The table lists the transverse speed of sound and shear modulus of 10 crystals of space group Pmmn. All values were calculated with PET-OMAD-S in UPET 0.3.1.

| crystal | transverse speed of sound (km/s) | shear modulus (GPa) |
|---|---|---|
| WMoSi4 | 4.49 | 163.91 |
| RuC2 | 4.47 | 143.91 |
| YScN2 | 5.05 | 134.82 |
| ScInN2 | 4.02 | 106.31 |
| MgCdO2 | 3.32 | 68.69 |
| AlCu | 3.03 | 52.35 |
| Nb2O5 | 3.31 | 49.65 |
| Al4CuIr | 2.47 | 37.74 |
| Ag2PdSn | 1.72 | 31.65 |
| V2O5 | 2.80 | 26.32 |

The transverse speed of sound ranges from 1.72 km/s for Ag2PdSn to 5.05 km/s for YScN2. There is a trend. A higher transverse speed of sound tends to go with a higher shear modulus. Compare YScN2 and WMoSi4. The transverse speed of sound is higher for YScN2, 5.05 km/s against 4.49 km/s. Still, the shear modulus of YScN2 is lower, 134.82 GPa against 163.91 GPa.